Calculated maximum shift of a host atom and outward shift of the neighbours of point defects in crystals that contain sulfur

Calculated values of maximum shift of a host atom and outward shift of the neighbours for 10 point defects in crystals that contain sulfur follow. Method: Stillinger-Weber. Program: LAMMPS 22 Jul 2025.

| crystal | crystal structure | defect | max. shift of a host atom (Å) | mean outward shift of neighbours (Å) |
|---|---|---|---|---|
| ZnS | P6_3mc | Zn vacancy (site 2 of 2), cell of 31 atoms | 0.3 | -0.317 |
| Hg2SeS | P3m1 | Se vacancy, −3% biaxial strain in the (0001) plane, cell of 35 atoms | 0.1 | -0.055 |
| ZnCd5Se2S4 | Cm | Cd vacancy (site 2 of 5), cell of 23 atoms | 0.4 | -0.125 |
| Cd2SeS | P3m1 | Cd vacancy (site 3 of 6), cell of 35 atoms | 0.5 | -0.342 |
| Zn2Cd2SeS3 | P3m1 | S vacancy (next to 4 Cd), cell of 31 atoms | 0.0 | -0.038 |
| ZnCd5S6 | P3m1 | S vacancy (site 3 of 6), cell of 47 atoms | 0.0 | -0.021 |
| Zn2CdS3 | P3m1 | S vacancy (next to 3 Cd and 1 Zn), cell of 23 atoms | 0.1 | -0.072 |
| Hg4TeS3 | P-43m | Hg vacancy, cell of 31 atoms | 0.2 | -0.002 |
| Cd2TeS | R3m | Te-on-S antisite (site 1 of 2), cell of 32 atoms | 0.2 | 0.159 |
| ZnCd2S3 | Imm2 | Zn vacancy, cell of 29 atoms | 0.3 | -0.326 |

Outward shift of the neighbours and maximum shift of a host atom tend to run opposite ways: a larger outward shift of the neighbours mostly means a smaller maximum shift of a host atom. The Te-on-S antisite in Cd2TeS and the S vacancy in Zn2Cd2SeS3 run against the tendency. The Te-on-S antisite in Cd2TeS has the larger outward shift of the neighbours, 0.159 Å against -0.038 Å, yet the larger maximum shift of a host atom, 0.2 Å against 0.0 Å.